The following table holds 9 crystals of space group C2/m. For each of them the Young's modulus, transverse speed of sound and Poisson's ratio were calculated with MACE-MPA-0, and the program used was MACE.

```
crystal,Young's modulus (GPa),transverse speed of sound (km/s),Poisson's ratio
Na2LaLuS4,58,2.35,0.25
Li3V2SbO6,97,2.86,0.33
LaNbPb2O6,101,2.22,0.33
ZnCd2O3,128,2.52,0.34
MgTa2O6,130,2.68,0.30
Al2Ga2SnO8,186,3.84,0.30
MnCoNi6,243,3.31,0.29
ZrHfTi2N4,339,4.05,0.28
Ti2NbN3,352,4.63,0.28
```

Crystals with a higher transverse speed of sound mostly have a higher Young's modulus as well. Li3V2SbO6 and ZnCd2O3 go against the tendency. Although the transverse speed of sound of Li3V2SbO6 is higher (2.86 km/s versus 2.52 km/s), its Young's modulus is lower than that of ZnCd2O3 (97 GPa versus 128 GPa). Of all the crystals in the table, Ti2NbN3 has the highest Young's modulus, 352 GPa, and Na2LaLuS4 the lowest, 58 GPa. Splitting the table in two, we find a mean Young's modulus of 128 GPa for the 5 crystals that contain oxygen and of 248 GPa for the rest.